For 10 crystals of space group I4/mmm, the table gives the minimum optical phonon frequency, maximum zone-centre phonon frequency without LO shift and mean nearest-neighbour distance as obtained from revPBE calculations carried out with SIESTA 5.4.2.

| crystal | min. optical phonon at Γ (cm⁻¹) | max. phonon at Γ, no LO shift (cm⁻¹) | mean nearest-neighbour distance (Å) |
|---|---|---|---|
| HfAu2 | 100.7 | 140.62 | 2.9282 |
| Hf2Au | 87.5 | 164.88 | 2.9927 |
| ScAu2 | 95.8 | 183.26 | 2.9059 |
| BaRu2Bi2 | 52.2 | 188.35 | 2.9294 |
| Al2Mo | 239.1 | 303.99 | 2.7053 |
| BaAl4 | 75.5 | 326.83 | 2.8800 |
| LaAl4 | 111.0 | 367.25 | 2.7685 |
| WSi2 | 256.0 | 445.07 | 2.6239 |
| ZnIr2B2 | 129.3 | 700.38 | 2.2462 |
| TiH2 | 1078.0 | 1311.64 | 1.9265 |

Of the crystals listed, TiH2 has the highest minimum optical phonon frequency, 1078.0 cm⁻¹, and BaRu2Bi2 the lowest, 52.2 cm⁻¹. There is a general tendency in the table for the mean nearest-neighbour distance to be smaller when the minimum optical phonon frequency is higher. HfAu2 and BaAl4 go against this trend. HfAu2 has the higher minimum optical phonon frequency of the two (100.7 cm⁻¹ against 75.5 cm⁻¹), yet its mean nearest-neighbour distance, 2.9282 Å, is larger than that of BaAl4, 2.8800 Å.